# Table of maximum atomic spin moment and change in volume per atom for arsenic-doped crystals

I calculated the maximum atomic spin moment and change in volume per atom of 8 arsenic-doped crystals with r2SCAN+D4, using the unnamed code, and collected the results in the following table.

| crystal | crystal structure | defect | max. spin moment of an atom (μB) | change in volume (%) |
|---|---|---|---|---|
| Ga3InSeS3 | P3m1 | As-doped, cell of 32 atoms | 0.2 | -0.5 |
| BiSeO | I4/mmm | As-doped, cell of 30 atoms | 0.2 | 0.1 |
| Li2Se | antifluorite | As-doped, cell of 48 atoms | 0.3 | 0.4 |
| Mg2SiO4 | spinel | As-doped, cell of 28 atoms | 0.3 | 9.1 |
| Ga2S3 | Cc | As-doped, cell of 40 atoms | 0.4 | 0.7 |
| BaAl2Se2S2 | Cccm | As-doped, cell of 28 atoms | 0.4 | 0.8 |
| Ga2TeSe2 | I4_1md | As-doped, cell of 30 atoms | 0.4 | -0.6 |
| Sr5TeSe4 | I4/m | As-doped, cell of 40 atoms | 0.6 | 0.3 |

The change in volume per atom ranged from -0.6 % for As-doped Ga2TeSe2 to 9.1 % for As-doped Mg2SiO4. The change in volume per atom and the maximum atomic spin moment did not appear to be related in any clear way.